The table lists the mean nearest-neighbour distance, formation energy and Fermi velocity of 6 crystals of three elements, calculated with rev-vdW-DF2 in VASP.

```
crystal           mean nearest-neighbour distance (Å)  formation energy (eV/atom)  mean Fermi velocity (×10⁵ m/s)
B2TeC (P3m1)                                   1.8035                        0.78                           6.123
Cu2AsCl (P4mm)                                 2.4569                       -0.10                           4.903
CdTe2C (R3m)                                   2.4090                        0.77                           4.682
CrSbCl (P3m1)                                  2.5707                       -0.29                           2.545
Ti2AlMo (P4/mmm)                               2.7236                       -0.34                           3.494
HfSiC2 (P-6m2)                                 2.0220                        0.38                           4.742
```

As a rule, a larger mean nearest-neighbour distance goes with a lower formation energy, though not in every case. The tendency does not hold for CdTe2C and HfSiC2. The mean nearest-neighbour distance of CdTe2C, 2.4090 Å, is larger than that of HfSiC2, 2.0220 Å, but its formation energy, 0.77 eV/atom, is higher than the 0.38 eV/atom of HfSiC2. No crystal in the table exceeds the formation energy of B2TeC, which is 0.78 eV/atom, and none falls below that of Ti2AlMo, which is -0.34 eV/atom.